## Maximum shift of a host atom, defect formation energy and outward shift of the neighbours of point defects in crystals that contain titanium

Maximum shift of a host atom, defect formation energy and outward shift of the neighbours were calculated for 15 point defects in crystals that contain titanium with MACE-MPA-0 in MACE 0.3.16 and are collected below.

| crystal | crystal structure | defect | max. shift of a host atom (Å) | defect formation energy (eV) | mean outward shift of neighbours (Å) |
|---|---|---|---|---|---|
| ZrTiN2 | P4/mmm | Ti-on-Zr antisite, cell of 32 atoms | 0.069 | -0.11 | -0.062 |
| TiSe | Pnma | Ti vacancy, cell of 31 atoms | 0.156 | 0.70 | 0.003 |
| Zr2HfTiO8 | Cmm2 | Ti-on-Zr antisite (site 1 of 2), cell of 24 atoms | 0.163 | 1.13 | -0.089 |
| HfTiS4 | Pc | S vacancy (site 1 of 4), cell of 23 atoms | 0.352 | 1.51 | 0.202 |
| TiRu | CsCl type | Ti vacancy, cell of 31 atoms | 0.077 | 1.97 | 0.015 |
| ZrTiNbN3 | Imm2 | Zr vacancy, cell of 29 atoms | 0.216 | 2.68 | 0.017 |
| YTiGe | P4/nmm | Y vacancy, cell of 23 atoms | 0.111 | 2.79 | 0.009 |
| TiTaN2 | P-3m1 | N vacancy, cell of 35 atoms | 0.025 | 2.97 | 0.006 |
| Zr2HfTiN4 | Pmm2 | N vacancy (site 2 of 4), cell of 31 atoms | 0.099 | 3.11 | 0.048 |
| Ti2NbN3 | C2/m | Ti vacancy (site 1 of 2), cell of 23 atoms | 0.148 | 3.18 | 0.062 |
| TiTeS | – | Te-on-Ti antisite, sheet, cell of 36 atoms | 0.246 | 3.45 | 0.162 |
| MgTi4O8 | R-3m | Ti vacancy (site 1 of 2), cell of 25 atoms | 0.621 | 3.79 | 0.113 |
| BaTiO3 | Pm | O vacancy (next to 1 Ti), cell of 29 atoms | 0.396 | 4.86 | 0.391 |
| TiSiC2 | R3m | Ti vacancy, cell of 27 atoms | 0.390 | 5.31 | 0.358 |
| Ba2TiSnO6 | Fm-3m | Ba vacancy, cell of 29 atoms | 0.136 | 8.00 | 0.049 |

Of all entries, the Ti vacancy in MgTi4O8 has the largest maximum shift of a host atom and the N vacancy in TiTaN2 the smallest (0.621 Å and 0.025 Å). Where the maximum shift of a host atom is larger, the outward shift of the neighbours is mostly larger too. The Ti-on-Zr antisite in Zr2HfTiO8 vs the Ti vacancy in TiRu: the maximum shift of a host atom of the Ti-on-Zr antisite in Zr2HfTiO8 is larger (0.163 Å vs 0.077 Å), its outward shift of the neighbours smaller (-0.089 Å vs 0.015 Å). Contrary to the trend. Another exception: the maximum shift of a host atom of the Ti vacancy in TiSe is larger than that of the N vacancy in Zr2HfTiN4 (0.156 Å vs. 0.099 Å), yet the outward shift of the neighbours of the Ti vacancy in TiSe is smaller (0.003 Å vs. 0.048 Å). Mean maximum shift of a host atom: 0.329 Å for the 4 crystals that contain oxygen, 0.172 Å for the others.